The 6 crystals of space group R-3c in this table are compared by band gap and effective electron mass. The calculations used WC and were run in SIESTA. Structural relaxation preceded the calculations and was done with PBEsol. The mean atomic mass is not a calculated result. It follows directly from the chemical formula. With WC, calculated band gaps usually come out smaller than measured values.

| crystal | mean atomic mass (u) | band gap (eV) | electron mass (mₑ) |
|---|---|---|---|
| ZrHgS3 | 77.6 | 0.7 | 0.34 |
| LiBiO3 | 52.8 | 0.6 | 0.46 |
| Sc2O3 | 27.6 | 4.2 | 1.61 |
| Al2O3 | 20.4 | 6.0 | 0.38 |
| In2O3 | 55.5 | 1.0 | 0.14 |
| Ga2O3 | 37.5 | 2.6 | 0.22 |

No crystal in the table exceeds the band gap of Al2O3, which is 6.0 eV, and none falls below that of LiBiO3, which is 0.6 eV. Sorted by mean atomic mass, the crystals fall roughly into the reverse order by band gap. A higher mean atomic mass usually comes with a smaller band gap.

Compare ZrHgS3 (mean atomic mass 77.6 u, band gap 0.7 eV) with LiBiO3 (mean atomic mass 52.8 u, band gap 0.6 eV). The mean atomic mass is higher for ZrHgS3, but the band gap is larger, contrary to the tendency. In the series Al2O3 6.0 eV, Ga2O3 2.6 eV, In2O3 1.0 eV, one element is replaced at each step by the next element down its group, and the band gap decreases every time.